Results for crystals that contain nitrogen: density, formation energy and mean nearest-neighbour distance

Below are the density, formation energy and mean nearest-neighbour distance of 13 crystals that contain nitrogen. They were calculated, not measured. The method was PBEsol, and the program was VASP. The column of mean atomic mass was not calculated. It is derived from each formula.

```
crystal              density (g/cm³)  mean atomic mass (u)  formation energy (eV/atom)  mean nearest-neighbour distance (Å)
ScAl2GaN4 (P2/m)                 5.0                    28                      −1.209                                2.064
MnMoCN (P-6m2)                   8.0                    44                      −0.285                                2.068
AlN (WC type)                    3.9                    20                      −0.752                                2.073
TaN (P-62m)                     14.4                    97                      −1.364                                2.078
TiIn2Co5N2 (I4/mmm)              8.7                    60                      −0.293                                2.078
ScV2BrN2 (P-6m2)                 5.6                    42                      −1.089                                2.089
TiWN2 (R-3m)                    11.2                    65                      −1.028                                2.112
AlGa7As5N3 (Cm)                  5.4                    58                      −0.207                                2.128
TaVN2 (P-3m1)                   11.2                    65                      −1.178                                2.131
Zr3Nb2WN6 (Cmmm)                 9.1                    61                      −1.369                                2.215
Hf3SiN4 (Pm-3m)                 11.5                    77                      −1.376                                2.238
ZrHf3CN3 (Pmm2)                 12.1                    85                      −1.770                                2.252
InSn2N (P6_3/mmc)                7.5                    92                       0.189                                2.624
```

TaN has the highest density of the table, 14.4 g/cm³. AlN has the lowest, 3.9 g/cm³. Crystals with a higher mean atomic mass mostly have a higher density as well. Compare InSn2N with TiWN2. InSn2N has the higher mean atomic mass of the two, 92 u against 65 u. Its density is still lower, 7.5 g/cm³ against 11.2 g/cm³. This pair is an exception. The heavier atoms of InSn2N would raise its density. Their larger volume lowers it more. The volumes per atom are 20.21 Å³ for InSn2N and 9.63 Å³ for TiWN2. This accounts for InSn2N being the less dense crystal. Taken together, the 3 crystals that contain aluminium average 4.8 g/cm³ in density. The remaining crystals average 9.9 g/cm³.